The table lists the Debye temperature, elastic constant C13, band gap and longitudinal speed of sound of 7 crystals of space group P-3m1, calculated with RPBE in SIESTA 5.4.2.

```
crystal    elastic Debye temperature (K)  C13 (GPa)  band gap (eV)  longitudinal speed of sound (km/s)
TiMoN2                               817     156.07           0.00                                 8.9
HfMoN2                               588     161.27           0.00                                 6.7
GaInCu2O4                            333      78.34           0.21                                 5.2
Lu2Mg9Sc                             242      14.17           0.00                                 4.2
CdPb2S3                              211      39.59           1.01                                 3.6
CdPb2Se3                             176      32.41           0.75                                 3.1
CdPb2Te3                             162      28.01           0.33                                 2.9
```

There is a broad tendency for the band gap to fall as the Debye temperature rises, with some exceptions. CdPb2S3 does not follow this pattern: its Debye temperature is higher than that of CdPb2Te3 (211 K against 162 K), yet its band gap is larger (1.01 eV against 0.33 eV). For CdPb2S3 1.01 eV, CdPb2Se3 0.75 eV, CdPb2Te3 0.33 eV, which differ only in one element taken from successive rows of the same group, the band gap drops each time. Among the 3 crystals that contain lead, the band gap averages 0.70 eV. Among the remaining crystals it averages 0.05 eV.

As is usual for RPBE, the calculated band gaps are likely to be smaller than those measured.